Data memo: minimum optical phonon frequency, Young's modulus, elastic constant C33 and maximum zone-centre phonon frequency without LO shift of crystals of three elements

For each of 6 crystals of three elements, the minimum optical phonon frequency, Young's modulus, elastic constant C33 and maximum zone-centre phonon frequency without LO shift were calculated with PET-OMat-S using UPET 0.3.1 and are given in the table below.

| crystal | min. optical phonon at Γ (cm⁻¹) | Young's modulus (GPa) | C33 (GPa) | max. phonon at Γ, no LO shift (cm⁻¹) |
|---|---|---|---|---|
| TiGe3C4 (P3m1) | 97.74 | 241.21 | 331.68 | 729 |
| WMoSb2 (P-6m2) | 140.45 | 188.84 | 298.16 | 230 |
| Al2CuPt (P4mm) | 85.11 | 81.35 | 165.68 | 311 |
| In2Ag3Au3 (P-6m2) | 35.41 | 57.23 | 126.98 | 147 |
| In4NiCu (P4/mmm) | 67.24 | 73.28 | 99.07 | 175 |
| ZnCrSe2 (P3m1) | 44.61 | 31.29 | 88.90 | 224 |

Of all entries, TiGe3C4 has the highest elastic constant C33 (331.68 GPa). The lowest belongs to ZnCrSe2 (88.90 GPa). Sorting by elastic constant C33 shows a tendency: a higher elastic constant C33 is usually paired with a higher Young's modulus. The tendency does not hold for In2Ag3Au3 and In4NiCu. Although In2Ag3Au3 has the higher elastic constant C33, 126.98 GPa against 99.07 GPa, its Young's modulus of 57.23 GPa is lower than the 73.28 GPa of In4NiCu.